For this exercise we computed the densities of states near the Fermi level of 11 crystals that contain tantalum with SCAN, using VASP, and collected the results in the following table. Before these calculations, all structures were relaxed with a different method, PBEsol. The mean atomic mass in the table is not a result of the calculations, since it follows directly from the chemical formula.

| crystal | structure | mean atomic mass (u) | DOS within 0.2 eV of the Fermi level (states/eV per atom) |
|---|---|---|---|
| Ta3Nb2C5 | Cm | 78.87 | 0.76 |
| Zr2TaNbSi4 | Pmmm | 71.08 | 0.46 |
| TaNbW2Mo4 | R-3m | 128.17 | 0.45 |
| TiTa2VC4 | C2/m | 63.59 | 0.40 |
| TaWC2 | R-3m | 97.20 | 0.36 |
| Ta2NbSi6 | C222 | 69.26 | 0.35 |
| Ta4MoC5 | R-3m | 87.98 | 0.34 |
| ZrHfTaN3 | P3m1 | 82.11 | 0.34 |
| Ta3NbC4 | Cmmm | 85.47 | 0.31 |
| Ta2Si3C5 | R3m | 50.62 | 0.17 |
| TaNbN2 | Pmm2 | 75.47 | 0.05 |

Knowing the mean atomic mass of a crystal here tells you little about its density of states near the Fermi level, since the two show no clear connection. The density of states near the Fermi level is highest for Ta3Nb2C5, at 0.76 states/eV per atom, and lowest for TaNbN2, at 0.05 states/eV per atom.